**The maximum atomic spin moment and density of states near the Fermi level of single layers**

For 10 single layers, the maximum atomic spin moment and density of states near the Fermi level were calculated with LDA using SIESTA and are given below. All structures had been relaxed with rev-vdW-DF2 prior to these calculations.

```
crystal,max. spin moment of an atom (μB),DOS within 0.2 eV of the Fermi level (states/eV per atom)
CuCl2,0.000,1.1
VS2,0.000,1.0
CoSnCl6,2.445,0.8
Fe2PBr,2.323,0.7
Mn2TeSe,1.539,0.6
CrAsSe4,2.249,0.5
CrSbS3,2.869,0.5
MnGe2Te4,3.155,0.5
MnPSe3,4.245,0.4
MnGa2S4,3.809,0.4
```

In most cases, the maximum atomic spin moment is smaller where the density of states near the Fermi level is higher. The trend does not hold for CoSnCl6 and Mn2TeSe. Although the density of states near the Fermi level of CoSnCl6 is higher (0.8 states/eV per atom versus 0.6 states/eV per atom), its maximum atomic spin moment, 2.445 μB, is larger than that of Mn2TeSe, 1.539 μB. A mean maximum atomic spin moment of 3.187 μB is found for the 4 crystals that contain manganese, against 1.648 μB for all others.